## Calculated values of maximum shift of a host atom, defect formation energy and maximum atomic spin moment for aluminium vacancies

The following table gives the maximum shift of a host atom, defect formation energy and maximum atomic spin moment for 11 aluminium vacancies. These values come from PBE calculations carried out in the unnamed code.

<table>
<tr><th>crystal</th><th>crystal structure</th><th>defect</th><th>max. shift of a host atom (Å)</th><th>defect formation energy (eV)</th><th>max. spin moment of an atom (μB)</th></tr>
<tr><td>AlIn2As3</td><td>P3m1</td><td>Al vacancy (site 1 of 2), cell of 47 atoms</td><td>0.164</td><td>3.6</td><td>0.174</td></tr>
<tr><td>VAl3</td><td>I4/mmm</td><td>Al vacancy (site 2 of 2), cell of 35 atoms</td><td>0.196</td><td>1.8</td><td>0.273</td></tr>
<tr><td>AlN</td><td>wurtzite</td><td>Al vacancy, cell of 35 atoms</td><td>0.222</td><td>9.1</td><td>0.434</td></tr>
<tr><td>ZnAl6SiN8</td><td>Pm</td><td>Al vacancy (site 1 of 4), cell of 31 atoms</td><td>0.259</td><td>8.8</td><td>0.531</td></tr>
<tr><td>TaNbAl2N4O2</td><td>P1</td><td>Al vacancy (site 1 of 2), cell of 29 atoms</td><td>0.316</td><td>10.3</td><td>0.605</td></tr>
<tr><td>ZnAlInO4</td><td>R3m</td><td>Al vacancy, cell of 48 atoms</td><td>0.369</td><td>10.5</td><td>0.322</td></tr>
<tr><td>AlGaIn2N4</td><td>Pm</td><td>Al vacancy, cell of 31 atoms</td><td>0.401</td><td>8.8</td><td>0.478</td></tr>
<tr><td>AlCuSiSe4</td><td>I-4</td><td>Al vacancy, cell of 34 atoms</td><td>0.566</td><td>3.6</td><td>0.097</td></tr>
<tr><td>ZnAl2Se4</td><td>I-4</td><td>Al vacancy (site 1 of 2), cell of 34 atoms</td><td>0.854</td><td>3.8</td><td>0.234</td></tr>
<tr><td>Al2S3</td><td>Cc</td><td>Al vacancy (site 2 of 2), cell of 29 atoms</td><td>1.034</td><td>2.3</td><td>0.164</td></tr>
<tr><td>YAlO3</td><td>R32</td><td>Al vacancy, cell of 39 atoms</td><td>1.191</td><td>8.9</td><td>0.336</td></tr>
</table>

Of the crystals in the table, the Al vacancy in TaNbAl2N4O2 has the largest maximum atomic spin moment (0.605 μB) and the Al vacancy in AlCuSiSe4 the smallest maximum atomic spin moment (0.097 μB). The defect formation energy mostly increases together with the maximum atomic spin moment. The trend does not hold for the Al vacancy in ZnAl6SiN8 and the Al vacancy in ZnAlInO4. Although the maximum atomic spin moment of the Al vacancy in ZnAl6SiN8 is larger (0.531 μB compared with 0.322 μB), its defect formation energy is lower, at 8.8 eV against 10.5 eV. Crystals that contain nitrogen, 4 in number, have a mean maximum atomic spin moment of 0.512 μB, whereas the others have one of 0.229 μB.

The defects carry no charge, and their energies assume exchange of atoms with the pure elements.